**Lattice parameter a and lattice parameter b of crystals of space group Pmn2_1 that contain silicon**

The table below lists the lattice parameter a and lattice parameter b of 6 crystals of space group Pmn2_1 that contain silicon, which we calculate with r2SCAN+rVV10 in the unnamed code. The formula gives the mean atomic mass, so no calculation enters it.

| crystal | a (Å) | mean atomic mass (u) | b (Å) |
|---|---|---|---|
| PdPtSiGe | 3.56 | 101 | 5.72 |
| NiPtSiGe | 3.53 | 89 | 5.44 |
| CoAuSi2 | 3.48 | 78 | 5.43 |
| NiRuSi2 | 3.02 | 54 | 5.41 |
| NiPdSi2 | 3.39 | 55 | 5.37 |
| NiIrSi2 | 3.44 | 77 | 5.22 |

If we rank the crystals by mean atomic mass, the ranking by lattice parameter a comes out identical.